Crystals that contain manganese: elastic constant C11 and Young's modulus

I ran SevenNet-0 calculations in SevenNet on 19 crystals that contain manganese, and the table below collects their elastic constant C11 and Young's modulus.

```
crystal,structure,C11 (GPa),Young's modulus (GPa)
MnFeCo2,P4mm,563.26,278
Mn4N,Pm-3m,350.74,169
MnCo2Ni,P3m1,337.25,223
Mn2FePt9,P4/mmm,268.46,129
MnPt3,Cu3Au type,265.19,120
Ti2V2Mn2FeCo,P4mm,244.41,86
MnNi6Pt,Fm-3m,239.33,154
MnCoO3,R-3,206.08,127
Nb2MnCoSb2,R3m,200.63,92
TaMnAlPt,F-43m,193.82,79
Mn2Fe3Ni4Pd,P4mm,192.64,148
ErMnCoSi2,I-4m2,186.97,138
SrMnTeO6,P312,176.20,101
Mn3PdN,Pm-3m,154.07,94
ErMn2AlAs,I4mm,105.30,76
La2MnCoSi2,P-4m2,102.07,57
LiMn6In3Sb3,P-6m2,88.75,61
Mn2BiSb,P-6m2,76.23,67
LiMn2Se4,spinel,43.99,30
```

The highest Young's modulus in the table belongs to MnFeCo2, at 278 GPa, and the lowest to LiMn2Se4, at 30 GPa. As a rule, the Young's modulus is higher where the elastic constant C11 is higher, with some exceptions.

Compare Ti2V2Mn2FeCo with ErMnCoSi2: Ti2V2Mn2FeCo has the higher elastic constant C11 (244.41 GPa versus 186.97 GPa), but a Young's modulus (86 GPa) that is lower than that of ErMnCoSi2 (138 GPa). The crystals that contain nickel, 3 in number, average 175 GPa in Young's modulus, while the rest average 106 GPa.